Here you find calculated formation energies for 16 crystals that contain boron. The method is HSE06, and the program is VASP 6.6.1. No calculation is needed for the mean atomic mass. The formula gives it.

| crystal | structure | formation energy (eV/atom) | mean atomic mass (u) |
|---|---|---|---|
| Ga2BP3 | Imm2 | -0.3582 | 41 |
| ScBN2 | P3m1 | -0.7578 | 21 |
| InCu2BS4 | I-4 | -0.5176 | 48 |
| AlCu2BS4 | I-4 | -0.7042 | 37 |
| AlBN2 | R3m | -1.0467 | 16 |
| AgBF4 | Cmcm | -2.4703 | 32 |
| LiAgB2S4 | I-4 | -0.5960 | 33 |
| InAu2BS4 | I-4 | -0.2504 | 81 |
| GaBN2 | R3m | -0.5267 | 27 |
| InAg2BS4 | I-4 | -0.4303 | 59 |
| In2BP3 | Imm2 | -0.1352 | 56 |
| Al2BP3 | Imm2 | -0.4767 | 26 |
| TlCu2BSe4 | I-4 | -0.2622 | 82 |
| B2AsP | P-4m2 | -0.2934 | 32 |
| Al2BAs3 | Imm2 | -0.3268 | 48 |
| LiBS2 | I-42d | -0.8806 | 20 |

Compare the formation energy and mean atomic mass columns. Mostly, where the formation energy is higher, the mean atomic mass is higher too. The trend is not strict. For B2AsP the formation energy is -0.2934 eV/atom, for InCu2BS4 it is -0.5176 eV/atom. So B2AsP has the higher formation energy. But the mean atomic mass of B2AsP (32 u) is lower than that of InCu2BS4 (48 u). Split the table into two groups. The 3 crystals that contain silver have a mean formation energy of -1.1655 eV/atom. The rest have a mean of -0.5028 eV/atom.